Calculated basal-plane product of resistivity and mean free path, elastic constant C11, elastic constant C33 and elastic constant C12 for crystals of space group P4/mmm

This table holds the calculated basal-plane product of resistivity and mean free path, elastic constant C11, elastic constant C33 and elastic constant C12 of 8 crystals of space group P4/mmm. The calculations were done in VASP 6.6.1 at the PBEsol level.

```
crystal,basal-plane product of resistivity and mean free path (×10⁻¹⁶ Ω m²),C11 (GPa),C33 (GPa),C12 (GPa)
RhW,7.29,653.98,540,105.70
NbMo5,6.92,468.73,469,167.28
Ru2WMo,4.03,542.65,441,141.65
NbCo2Ru,6.79,388.65,396,239.83
Ti3Ru2Mo,7.90,363.09,368,157.74
Al2NiRu,10.39,303.92,336,140.09
Al2CoPt,9.89,227.32,262,181.60
InNiAu2,8.86,187.92,185,136.33
```

Looking at the basal-plane product of resistivity and mean free path column, the values range from 4.03 ×10⁻¹⁶ Ω m² for Ru2WMo up to 10.39 ×10⁻¹⁶ Ω m² for Al2NiRu. In most cases, the crystal with the higher elastic constant C11 has the smaller basal-plane product of resistivity and mean free path.

This does not hold for RhW and NbCo2Ru. The elastic constant C11 of RhW is higher (653.98 GPa against 388.65 GPa), but its basal-plane product of resistivity and mean free path of 7.29 ×10⁻¹⁶ Ω m² is larger than the 6.79 ×10⁻¹⁶ Ω m² of NbCo2Ru. Among the entries, 3 crystals contain molybdenum. Their basal-plane product of resistivity and mean free path averages 6.28 ×10⁻¹⁶ Ω m², and that of the other crystals 8.64 ×10⁻¹⁶ Ω m².